For this exercise I calculated the minimum direct gaps of 11 crystals of three elements with r2SCAN+rVV10, running the unnamed code, and collected the results in the table below. All calculations start from structures relaxed with another method, PBE+D3(BJ). Only the mean atomic mass is not a calculated result here. The formula determines it.

| crystal | structure | minimum direct gap (eV) | mean atomic mass (u) |
|---|---|---|---|
| In6Se5S | Cm | 0.761 | 93.0 |
| WTeS | Cm | 1.505 | 114.5 |
| WMoS4 | C2/m | 1.690 | 68.0 |
| AlBiO3 | R-3 | 3.587 | 56.8 |
| Sn2PbO3 | P2_1/m | 2.211 | 82.1 |
| Bi4Te3Se3 | Pm | 0.912 | 145.6 |
| AlBN2 | Amm2 | 3.037 | 16.5 |
| Re3Se4Cl | P-1 | 1.319 | 113.7 |
| Zr3HfSe8 | P-3m1 | 0.529 | 90.3 |
| Ga4TeSe3 | P3m1 | 0.863 | 80.4 |
| CrMoO6 | Pm | 2.606 | 30.5 |

I see a tendency for minimum direct gap and mean atomic mass to move in opposite directions, with some exceptions. There are exceptions, such as WTeS and Zr3HfSe8: WTeS has the larger minimum direct gap (1.505 eV against 0.529 eV), yet its mean atomic mass is higher (114.5 u against 90.3 u). Bi4Te3Se3 and In6Se5S do not follow the tendency either: Bi4Te3Se3 has the larger minimum direct gap (0.912 eV against 0.761 eV), yet its mean atomic mass is higher (145.6 u against 93.0 u).